A table of estimated Vickers hardness and volume per atom for crystals of space group R3m

The table lists estimated Vickers hardness and volume per atom for 11 crystals of space group R3m. All values were obtained from PET-OMat-S calculations in UPET.

```
crystal       estimated Vickers hardness (GPa)  volume per atom (Å³)
In4SbAs2P                                    3                 30.50
Al4GaSb5                                     4                 30.19
GaIn2BSb4                                    3                 30.16
GaIn6As6P                                    4                 28.40
Al3Ga2Sb3As2                                 5                 27.53
In4As2PN                                     4                 25.24
Ga5Sb2P3                                     5                 24.39
AlGa6As4P3                                   6                 22.48
Si4Ge4SnC                                    5                 20.82
Al4InP4N                                     5                 19.69
Ge2SnN4                                     18                 11.41
```

- The data show a tendency for estimated Vickers hardness to be lower where volume per atom is larger.
- For AlGa6As4P3 and Al4InP4N, the trend is reversed: 22.48 Å³ against 19.69 Å³ in volume per atom, but 6 GPa against 5 GPa in estimated Vickers hardness, so the estimated Vickers hardness of AlGa6As4P3 is higher.
- The largest volume per atom in the table belongs to In4SbAs2P (30.50 Å³), the smallest to Ge2SnN4 (11.41 Å³).